**A table of density of states near the Fermi level and maximum atomic spin moment for films with (101) faces**

Below you will find 15 films with (101) faces. Their density of states near the Fermi level and maximum atomic spin moment were calculated with PBEsol, and VASP was the program used.

```
crystal           crystal structure                     film  DOS within 0.2 eV of the Fermi level (states/eV per atom)  max. spin moment of an atom (μB)
BaCo2As2(101)                I4/mmm                    7.4 Å                                                       0.57                              0.00
CsMn2P2(101)                 I4/mmm                   10.9 Å                                                       0.61                              2.92
LaCo2P2(101)                 I4/mmm                    7.1 Å                                                       0.61                              0.00
KFe2As2(101)                 I4/mmm                    3.6 Å                                                       0.63                              2.11
TiAl9Co8Ru2(101)                  –  11 Å, Ti at the surface                                                       0.66                              1.29
Al9Co8CuRu2(101)                  –  11 Å, Cu at the surface                                                       0.67                              1.43
BaMn2P2(101)                      –   11 Å, P at the surface                                                       0.70                              2.79
BaCr2As2(101)                I4/mmm                    7.6 Å                                                       0.71                              3.20
Ba3Mn6As2P4(101)                  –  11 Å, As at the surface                                                       0.71                              2.89
Al2Fe3Ni5(101)                    –  10 Å, Al at the surface                                                       0.72                              2.49
BaMn2AsP(101)                     –   7 Å, As at the surface                                                       0.79                              2.93
FeSn2(101)                   I4/mcm                    6.1 Å                                                       0.81                              2.08
CsFe2As2(101)                I4/mmm                   10.8 Å                                                       0.85                              2.21
FeNi(101)                    P4/mmm                    6.1 Å                                                       0.92                              2.74
Co10B3C2(101)                     –    8 Å, C at the surface                                                       1.18                              1.15
```

In this set of crystals, the density of states near the Fermi level does not tell us much about the maximum atomic spin moment. The two show no clear connection. Here is another way to group the data. Taking only the 5 crystals that contain cobalt, the mean maximum atomic spin moment is 0.77 μB. All the others give 2.64 μB.